The numbers below are calculated, not measured: densities for 10 crystals that contain silicon, obtained with PBEsol in VASP. Only the mean atomic mass is not a result of the calculations, since it is just the formula weight divided by the number of atoms.

| crystal | structure | mean atomic mass (u) | density (g/cm³) |
|---|---|---|---|
| AlSiP3 | Pnma | 29.6 | 2.8 |
| SnSiO3 | Cm | 39.0 | 4.9 |
| SiGe5Sn2 | Pm | 78.6 | 5.2 |
| HfTiNb2Si8 | P2 | 53.1 | 6.0 |
| V5CrSi2 | P-4m2 | 45.4 | 6.1 |
| Nb5SiB2 | I4/mcm | 64.3 | 7.7 |
| Ir2RuSi6 | P-3m1 | 72.7 | 8.0 |
| NbW3Si8 | C2/m | 72.4 | 8.8 |
| NiPd2PtSi3Ge | Pm | 77.9 | 9.0 |
| Pt6Si2Ge | Fmmm | 144.4 | 15.3 |

There is a general tendency for the density to be higher when the mean atomic mass is higher, but it is a tendency, not a strict rule. SiGe5Sn2 and Nb5SiB2 go against the trend. The mean atomic mass is higher for SiGe5Sn2 (78.6 u versus 64.3 u), but the density of SiGe5Sn2 (5.2 g/cm³) is lower than that of Nb5SiB2 (7.7 g/cm³). The atoms of SiGe5Sn2 are heavier than those of Nb5SiB2, yet SiGe5Sn2 is the less dense of the two. The reason is that they take up more room: 25.13 Å³ per atom against 13.91 Å³. Among the 3 crystals that contain germanium, the mean density is 9.8 g/cm³. The remaining crystals give 6.3 g/cm³. The density ranges from 2.8 g/cm³ for AlSiP3 up to 15.3 g/cm³ for Pt6Si2Ge.